# Single layers, calculated effective hole mass and minimum direct gap

The table below lists the effective hole mass and minimum direct gap of 10 single layers, as calculated with LDA in GPAW. The structures used here were obtained beforehand by relaxation with PBEsol.

```
crystal	hole mass (mₑ)	minimum direct gap (eV)
Pb3SO6	1.208	2.74
Sn3SO6	1.053	2.32
W3Se2S4	0.452	1.90
MoSe2	0.634	1.55
AgBiP2Se6	0.867	1.38
GaIn2Sb3S9	0.504	1.25
GaIn2Sb3Se9	0.385	0.95
GeSnSb4Se8	0.839	0.70
AgBiAs2Se6	0.203	0.61
AgBiSb2Se6	0.160	0.42
```

The minimum direct gap ranges from 0.42 eV for AgBiSb2Se6 to 2.74 eV for Pb3SO6. For most entries, a larger effective hole mass is accompanied by a larger minimum direct gap. An exception is found in GeSnSb4Se8 and W3Se2S4: GeSnSb4Se8 has the larger effective hole mass of the two (0.839 mₑ against 0.452 mₑ), yet its minimum direct gap is smaller than that of W3Se2S4 (0.70 eV against 1.90 eV). Taken together, the 4 crystals that contain sulfur give a mean minimum direct gap of 2.05 eV, the remaining ones a mean of 0.93 eV.